The values in the table were not taken from experiment but calculated with SevenNet-0 in SevenNet: they gave the lattice parameter c, Poisson's ratio and shear modulus of 9 crystals of space group C2/m that contain carbon.

| crystal | c (Å) | Poisson's ratio | shear modulus (GPa) |
|---|---|---|---|
| ZrAlW2C4 | 5.3916 | 0.44 | 35.37 |
| ZrNbW2C4 | 5.5107 | 0.39 | 73.09 |
| SrZrC4 | 7.2754 | 0.36 | 29.63 |
| Hf2TaWC4 | 5.4971 | 0.33 | 109.38 |
| Hf2NbWC4 | 5.5033 | 0.33 | 111.19 |
| Hf4CN3 | 5.5826 | 0.31 | 108.91 |
| Hf2TiWC4 | 5.5008 | 0.31 | 114.04 |
| Hf2Ta3C5 | 7.1745 | 0.31 | 134.67 |
| Zr4Hf2C3N3 | 6.5705 | 0.28 | 126.13 |

The table showed a tendency for the Poisson's ratio to be lower in crystals whose shear modulus was higher. This did not hold for Hf2NbWC4 and Hf4CN3. Although the shear modulus was higher for Hf2NbWC4 (111.19 GPa) than for Hf4CN3 (108.91 GPa), the Poisson's ratio of Hf2NbWC4 (0.33) was higher than that of Hf4CN3 (0.31).